Calculated maximum gap near the Fermi level and maximum atomic spin moment of point defects in crystals that contain nitrogen

Below are 7 point defects in crystals that contain nitrogen. For each, the maximum gap near the Fermi level and maximum atomic spin moment were calculated. The calculations used PBEsol+D3(BJ) in VASP. The geometries were not relaxed in these runs. They had been relaxed with PBE before.

```
crystal	crystal structure	defect	max. gap near the Fermi level (eV)	max. spin moment of an atom (μB)
Mg2SiGeN4	Pc	N vacancy (site 4 of 4), cell of 31 atoms	1.75	0.1
Si5GeN8	I-4	N vacancy (next to 1 Ge and 2 Si), cell of 27 atoms	1.23	0.2
Ge2N2O	Cmc2_1	25% H	1.45	0.2
Si3N4	P31c	N vacancy (site 1 of 4), cell of 27 atoms	1.49	0.2
CsLaNF	R3m	C-doped, cell of 28 atoms	0.90	0.3
Si3GeSn2N8	Pm	6.25% C	0.87	0.4
GaInN2	R3m	In vacancy, cell of 27 atoms	0.32	0.5
```

Where the maximum gap near the Fermi level is larger, the maximum atomic spin moment is mostly smaller. 4 crystals in the table contain silicon. Their mean maximum gap near the Fermi level is 1.33 eV. The others average 0.89 eV.